**Computed lattice parameter c and band gap of selected crystals with the wurtzite structure**

For 12 crystals with the wurtzite structure, the lattice parameter c and band gap were computed with r2SCAN+SOC, using the unnamed code. The results are given in the table. The mean atomic mass in the table is not a result of the calculations. It follows directly from the formula.

| crystal | mean atomic mass (u) | c (Å) | band gap (eV) |
|---|---|---|---|
| AlN | 20 | 4.978 | 4.879 |
| CdSe | 96 | 7.077 | 0.992 |
| GaN | 42 | 5.184 | 2.349 |
| GaSn | 94 | 7.737 | 0.000 |
| CdS | 72 | 6.764 | 1.621 |
| BN | 12 | 4.208 | 5.745 |
| GeSn | 96 | 7.117 | 0.000 |
| GeC | 42 | 5.301 | 2.690 |
| TaN | 97 | 6.084 | 0.000 |
| InSb | 118 | 7.615 | 0.000 |
| LaN | 76 | 5.864 | 1.442 |
| CdTe | 120 | 7.597 | 0.950 |

Crystals with a larger band gap mostly have a smaller lattice parameter c, though this is a tendency and not a strict rule. The trend does not hold for CdTe and TaN. The band gap is 0.950 eV for CdTe and 0.000 eV for TaN, while the lattice parameter c is 7.597 Å and 6.084 Å respectively, so the lattice parameter c of CdTe is larger.

Of the crystals in the table, 5 contain nitrogen. Their mean lattice parameter c is 5.264 Å, while the others average 7.030 Å. For BN 4.208 Å, AlN 4.978 Å, GaN 5.184 Å, where one element moves down its group and the rest is unchanged, the lattice parameter c increases with each step.